## The band gaps of crystals of the CdI2 type as calculated

Calculations with LDA in FLEUR MaX-R8.1 supply the band gaps of 7 crystals of the CdI2 type, and the table collects the results. Before these calculations, the crystal structures had been relaxed with a different method, namely HSE06+D3. While the other values are calculated, the mean atomic mass simply follows from the chemical formula of each crystal.

| crystal | mean atomic mass (u) | band gap (eV) |
|---|---|---|
| HfSe2 | 112 | 0.3 |
| SiSe2 | 62 | 0.3 |
| PtS2 | 86 | 0.6 |
| SnSe2 | 92 | 0.6 |
| HfS2 | 81 | 1.0 |
| SiS2 | 31 | 1.2 |
| SnS2 | 61 | 1.4 |

Grouping the table in two, the 4 crystals that contain sulfur reach a mean band gap of 1.1 eV, and the other crystals one of 0.4 eV. Crystals with a larger band gap tend to have a lower mean atomic mass, although this is a tendency rather than a strict rule. A counterexample is provided by PtS2, whose band gap of 0.6 eV is larger than the 0.3 eV of SiSe2, while its mean atomic mass (86 u) is nevertheless higher than the 62 u of SiSe2.

It is worth remembering that LDA usually gives band gaps that are smaller than those measured.